This table gives band gap and volume per atom for 13 crystals that contain oxygen. They were computed in the unnamed plane-wave code at the PBEsol level.

\begin{tabular}{lrr}
\hline
crystal & band gap (eV) & volume per atom (Å³) \\
\hline
SiO2 (Cmcm) & 5.5 & 17.86 \\
IrO (NiAs type) & 0.0 & 11.41 \\
Sn3O4 (P2\_1/m) & 1.0 & 17.89 \\
Y2Ti2O7 (Fd-3m) & 2.9 & 11.52 \\
SnO2 (Pa-3) & 0.8 & 11.14 \\
GaO (P4\_2/mnm) & 0.0 & 14.20 \\
SiO2 (P6\_222) & 5.5 & 13.80 \\
SrHfO3 (Imma) & 4.0 & 13.51 \\
W3O (Pmm2) & 0.0 & 14.10 \\
Nb3O (Pm-3n) & 0.0 & 14.83 \\
VCu3O4 (I-42m) & 0.1 & 11.26 \\
EuO (rock salt) & 0.0 & 15.30 \\
TiO2 (P4\_2/nmc) & 2.5 & 9.66 \\
\hline
\end{tabular}

No clear connection between the band gap and the volume per atom appears in these data.